**Drude plasma energy and c-axis phonon-limited resistivity at 300 K of crystals that contain boron**

Calculated values of Drude plasma energy and c-axis phonon-limited resistivity at 300 K are given for 15 crystals that contain boron. All calculations were carried out in the unnamed plane-wave code at the PBEsol level.

| crystal | structure | Drude plasma energy (eV) | c-axis phonon-limited resistivity at 300 K (μΩ cm) |
|---|---|---|---|
| WB2 | R-3m | 6.74 | 7.21 |
| YNi2B2C | I4/mmm | 4.58 | 37.50 |
| MoB2 | R-3m | 6.23 | 6.17 |
| HfTiB2 | P4/mmm | 6.92 | 10.23 |
| Sc2BC2 | I4/mmm | 3.98 | 11.23 |
| WMoB | P3m1 | 5.48 | 8.82 |
| TaVB2 | P-6m2 | 2.56 | 12.54 |
| LaPt2B2C | I4/mmm | 4.90 | 25.28 |
| HfB2 | P6/mmm | 4.75 | 5.55 |
| MgB2 | P6/mmm | 7.13 | 5.66 |
| TiNbB | P3m1 | 3.47 | 75.96 |
| Li2YB2C | I4/mmm | 4.02 | 63.95 |
| LaNi2B2C | I4/mmm | 4.68 | 21.66 |
| HfVB2 | P4/mmm | 5.91 | 9.37 |
| LuNi2B2C | I4/mmm | 4.68 | 41.76 |

Of all entries, TiNbB has the highest c-axis phonon-limited resistivity at 300 K, at 75.96 μΩ cm, and HfB2 the lowest, at 5.55 μΩ cm. A tendency is seen for the c-axis phonon-limited resistivity at 300 K to be lower where the Drude plasma energy is higher. Against this tendency, the c-axis phonon-limited resistivity at 300 K of HfTiB2 (10.23 μΩ cm) is higher than that of HfB2 (5.55 μΩ cm), even though the Drude plasma energy of HfTiB2 (6.92 eV) is higher than that of HfB2 (4.75 eV).